## Calculated density of states near the Fermi level and net spin moment per atom of crystals of four elements

This table gives the density of states near the Fermi level and net spin moment per atom of 9 crystals of four elements, as obtained from LDA calculations carried out in CP2K 2026.2. Before these calculations, the structures were relaxed with a different method, PBEsol. Unlike the other columns, the mean atomic mass does not come from the calculations but simply from the formula.

```
crystal              DOS within 0.2 eV of the Fermi level (states/eV per atom)  mean atomic mass (u)  net moment per atom (μB)
Ti3CrC2N2 (Cmmm)                                                          0.57                 30.95                       0.0
CaCoNiGe2 (I-4m2)                                                         0.64                 60.59                       0.2
La2NiSiO6 (P4/mmm)                                                        0.16                 46.06                       0.1
MnCu2SnS4 (I-42m)                                                         0.15                 53.62                       0.6
CoCu2SnS4 (I-42m)                                                         0.51                 54.12                       0.3
Cr3Fe3Ni2O2 (P-4m2)                                                       1.47                 47.29                       0.0
Mn3GaCo3Ge (P4mm)                                                         0.93                 60.50                       1.3
MnFe2NiB2 (Fmm2)                                                          0.59                 41.16                       1.0
GaIn2FeTe6 (P-6m2)                                                        0.87                112.08                       0.0
```

For the 3 crystals that contain manganese, the mean net spin moment per atom comes to 1.0 μB. The other crystals give a mean of 0.1 μB. In this table, the density of states near the Fermi level and the net spin moment per atom show no clear relation to each other.